Listed here are 8 crystals of space group C2 with their densities of states near the Fermi level. The values were calculated with PBE, using GPAW 26.7.0. The calculations start from structures relaxed beforehand with PBEsol. The mean atomic mass is not a calculated result but follows directly from the formula.

```
crystal,DOS within 0.2 eV of the Fermi level (states/eV per atom),mean atomic mass (u)
Cu2NCl,0.44,44.1
ZnCrSi,0.81,48.5
HfNiSi2Ge2,0.55,73.1
VZnAs,0.79,63.7
Hf2Si3Ge,0.30,85.6
HfTiSi2Ge2,0.33,71.3
Ti2Si3Ge,0.35,42.1
TiNbSi2Ge2,0.27,57.0
```

At one end of the range stands ZnCrSi, with a density of states near the Fermi level of 0.81 states/eV per atom. At the other stands TiNbSi2Ge2, with 0.27 states/eV per atom. Across the table, the density of states near the Fermi level does not follow the mean atomic mass in any evident way. Among the entries, 5 crystals contain germanium. Their mean density of states near the Fermi level is 0.36 states/eV per atom, while that of the others is 0.68 states/eV per atom.